**Mean nearest-neighbour distance and work function for a set of films with (001) faces that contain oxygen**

Table 1 lists the mean nearest-neighbour distance and work function of 9 films with (001) faces that contain oxygen, calculated at the PBE level with CP2K.

```
crystal	crystal structure	film	mean nearest-neighbour distance (Å)	work function (eV)
Mn2CdO3(001)	–	7 Å, Mn at the surface	2.27	3.5
ZrHfS2O2(001)	–	7 Å, S at the surface	2.17	4.3
SrCaCuO3(001)	–	12 Å, Sr at the surface	2.11	2.0
SrFePbO4(001)	–	12 Å, Pb at the surface	2.10	3.5
Ca2CuO3(001)	–	12 Å, Ca at the surface	2.09	2.7
IrO2(001)	rutile	7.9 Å	1.93	5.0
GeO2(001)	I4_1/amd	11.4 Å	1.91	6.9
TiWO4(001)	P2/c	7.3 Å	1.89	4.4
Ir2SiO6(001)	–	10 Å, Si at the surface	1.80	7.0
```

Among the crystals listed, the largest work function is found for Ir2SiO6(001), at 7.0 eV, while SrCaCuO3(001) has the smallest, at 2.0 eV. Crystals with a larger work function tend to have a smaller mean nearest-neighbour distance. For ZrHfS2O2(001) and Ca2CuO3(001), the trend does not hold: the work function is 4.3 eV for ZrHfS2O2(001) and 2.7 eV for Ca2CuO3(001), whereas the mean nearest-neighbour distance is 2.17 Å and 2.09 Å, respectively, so the mean nearest-neighbour distance of ZrHfS2O2(001) is larger.